**The net spin moment per atom and density of states near the Fermi level of films with (010) faces**

The following table contains the net spin moment per atom and density of states near the Fermi level of 17 films with (010) faces. These values were obtained by calculation with PBEsol, run in VASP.

```
crystal	crystal structure	film	net moment per atom (μB)	DOS within 0.2 eV of the Fermi level (states/eV per atom)
TiVO4(010)	Pc	13.7 Å	0.2	0.314
Nb2VWO8(010)	Cmm2	3.4 Å	0.2	0.364
NaCoO2(010)	Pmmn	4.3 Å	0.5	0.473
FeNi3B4(010)	Amm2	5.7 Å	0.1	0.503
Zr2VN3(010)	Immm	8.9 Å	0.0	0.545
TiNbO4(010)	Pnc2	4.7 Å	0.0	0.557
TaCrN2(010)	Cm	6.2 Å	0.2	0.569
Al6CoNiRu4(010)	Cmmm	18.5 Å	0.0	0.642
FeCoB2(010)	Pmc2_1	11.7 Å	0.3	0.726
MnCoSi(010)	Pnma	5.4 Å	1.3	0.756
FeCo(010)	P2_1/m	5.9 Å	2.2	0.973
Fe3Co5Cu2(010)	–	10 Å, Cu at the surface	1.6	1.016
Fe3Ni2(010)	Fmmm	3.8 Å	1.9	1.147
Fe5Ni(010)	Cmmm	3.9 Å	2.3	1.169
FeCoNi(010)	–	9 Å, Fe at the surface	1.7	1.188
Fe3Co5Ru2(010)	–	10 Å, Ru at the surface	1.8	1.263
Fe3Co5Ni5Ru2(010)	–	9 Å, Ru at the surface	1.3	1.390
```

A mean net spin moment per atom of 1.5 μB was found for the 9 crystals that contain iron, against 0.3 μB for the rest. A larger net spin moment per atom was usually found in the crystals whose density of states near the Fermi level was higher. Compared with FeCo(010), Fe3Co5Ni5Ru2(010) had a higher density of states near the Fermi level, 1.390 states/eV per atom against 0.973 states/eV per atom, and yet a smaller net spin moment per atom, 1.3 μB against 2.2 μB, contrary to the tendency.